# Results for films with (110) faces, electron affinity, ionisation energy and band gap

All 11 films with (110) faces in the table were run with r2SCAN in GPAW, and the columns give electron affinity, ionisation energy and band gap. All calculations start from structures already relaxed with PBEsol.

| crystal | crystal structure | film | electron affinity (eV) | ionisation energy (eV) | band gap (eV) |
|---|---|---|---|---|---|
| GaBi(110) | – | 9 Å, Bi at the surface | 3.92 | 4.199 | 0.3 |
| TlCuSe2(110) | I-42d | 6.2 Å | 4.72 | 5.080 | 0.4 |
| InP(110) | zinc blende | 6.2 Å | 4.59 | 5.396 | 0.8 |
| In2SbAs(110) | – | 9 Å, Sb at the surface | 3.74 | 4.643 | 0.9 |
| GeSn(110) | zinc blende | 8.6 Å, H-capped | 3.63 | 4.628 | 1.0 |
| GaAs(110) | zinc blende | 10.0 Å | 4.16 | 5.198 | 1.0 |
| PbTe(110) | rock salt | 9.1 Å | 3.77 | 4.845 | 1.1 |
| InCuSe2(110) | I-42d | 4.1 Å | 3.89 | 5.410 | 1.5 |
| GaCuSe2(110) | I-42d | 3.9 Å | 3.61 | 5.726 | 2.1 |
| K2AgF3(110) | – | 11 Å, Ag at the surface | 4.02 | 6.497 | 2.5 |
| LiCl(110) | – | 7 Å, Li at the surface | 1.18 | 7.118 | 5.9 |

LiCl(110) has the highest ionisation energy here (7.118 eV), and GaBi(110) the lowest (4.199 eV). Mostly, the crystals with a larger band gap also show a higher ionisation energy. Compare GeSn(110) with TlCuSe2(110): GeSn(110) has the larger band gap, 1.0 eV against 0.4 eV, while its ionisation energy of 4.628 eV is lower than the 5.080 eV of TlCuSe2(110).